Crystals that contain silicon: formation energy and mean nearest-neighbour distance

For 7 crystals that contain silicon, we calculated the formation energy and mean nearest-neighbour distance with AM05 in SIESTA 5.4.2, and the results are collected in the table below. Mean atomic masses were taken from the formulas and are not results of the calculations.

| crystal | structure | formation energy (eV/atom) | mean nearest-neighbour distance (Å) | mean atomic mass (u) |
|---|---|---|---|---|
| ZrSiO4 | F-43m | -2.916 | 1.6897 | 31 |
| ZrHfTiSiS8 | I-4 | -1.219 | 2.3038 | 50 |
| HfPtSi | Pnma | -1.194 | 2.5483 | 134 |
| HfPdSi | Pnma | -1.046 | 2.5473 | 104 |
| Ca3SiS | Pm-3m | -0.884 | 2.8012 | 36 |
| WSi2 | P6_222 | -0.432 | 2.5607 | 80 |
| SiGe4Pb3 | P-43m | 0.254 | 2.5814 | 118 |

With few exceptions, the formation energy is higher where the mean nearest-neighbour distance is larger. For HfPtSi and HfPdSi, the trend does not hold: the mean nearest-neighbour distance is 2.5483 Å for HfPtSi and 2.5473 Å for HfPdSi, whereas the formation energy is -1.194 eV/atom and -1.046 eV/atom, respectively, so the formation energy of HfPtSi is lower. HfPdSi and SiGe4Pb3 have nearly the same mean nearest-neighbour distance (2.5473 Å and 2.5814 Å) but clearly different formation energies (-1.046 eV/atom and 0.254 eV/atom). At 2.8012 Å, the mean nearest-neighbour distance of Ca3SiS is the largest in the table. That of ZrSiO4, 1.6897 Å, is the smallest.